Crystals of space group C2/c compared by volume per atom and formation energy

Below are 11 crystals of space group C2/c. Their volume per atom and formation energy were calculated using PET-MAD-S 1.6 as implemented in UPET 0.3.1.

| crystal | volume per atom (Å³) | formation energy (eV/atom) |
|---|---|---|
| SiGe | 21.395 | 0.00 |
| Hg2As3I | 27.448 | −0.16 |
| Zn2As3I | 23.660 | −0.32 |
| Cd2As3I | 27.155 | −0.34 |
| BaN2 | 18.158 | −0.72 |
| HfTaVC3 | 10.820 | −0.79 |
| ZrTa2C3 | 11.719 | −0.85 |
| ScInN2 | 11.940 | −1.06 |
| RbReN2F2 | 17.383 | −1.28 |
| YScGaN3 | 11.998 | −1.36 |
| Sc3InN4 | 11.650 | −1.65 |

The largest volume per atom belongs to Hg2As3I (27.448 Å³), the smallest volume per atom to HfTaVC3 (10.820 Å³). Crystals with a higher formation energy tend to have a larger volume per atom as well. Not every pair fits. HfTaVC3 has a formation energy of −0.79 eV/atom and YScGaN3 one of −1.36 eV/atom, yet the volume per atom of HfTaVC3 (10.820 Å³) is smaller than that of YScGaN3 (11.998 Å³). A second case of this kind involves SiGe and Cd2As3I: with a formation energy of 0.00 eV/atom against −0.34 eV/atom, SiGe has the higher formation energy of the two, but a volume per atom of 21.395 Å³, which is smaller than the 27.155 Å³ found for Cd2As3I. The series Zn2As3I 23.660 Å³, Cd2As3I 27.155 Å³, Hg2As3I 27.448 Å³ changes one element down a group, and the volume per atom increases each time.

Bear in mind that some of these crystals exist only on paper, and calculations of this kind do not tell us which can be made.